The following volumes per atom of 9 crystals of two elements were calculated with GPAW at the PBEsol+D3(BJ) level. Unlike the other columns, the mean atomic mass follows directly from the formula.

<table>
<tr><th>crystal</th><th>structure</th><th>mean atomic mass (u)</th><th>volume per atom (Å³)</th></tr>
<tr><td>SiO2</td><td>R32</td><td>20.0</td><td>16.1</td></tr>
<tr><td>CuO</td><td>P4/nmm</td><td>39.8</td><td>11.1</td></tr>
<tr><td>MnS</td><td>zinc blende</td><td>43.5</td><td>14.4</td></tr>
<tr><td>CuCl2</td><td>P4/mmm</td><td>44.8</td><td>23.7</td></tr>
<tr><td>NbCo2</td><td>cubic Laves</td><td>70.3</td><td>11.9</td></tr>
<tr><td>CdS</td><td>zinc blende</td><td>72.2</td><td>23.9</td></tr>
<tr><td>NbRu3</td><td>Cu3Au type</td><td>99.0</td><td>13.9</td></tr>
<tr><td>In2Au</td><td>antifluorite</td><td>142.2</td><td>22.3</td></tr>
<tr><td>PtMo</td><td>WC type</td><td>145.5</td><td>14.6</td></tr>
</table>

The volume per atom ranges from 11.1 Å³ for CuO to 23.9 Å³ for CdS. In this set, mean atomic masses and volumes per atom vary without any clear connection.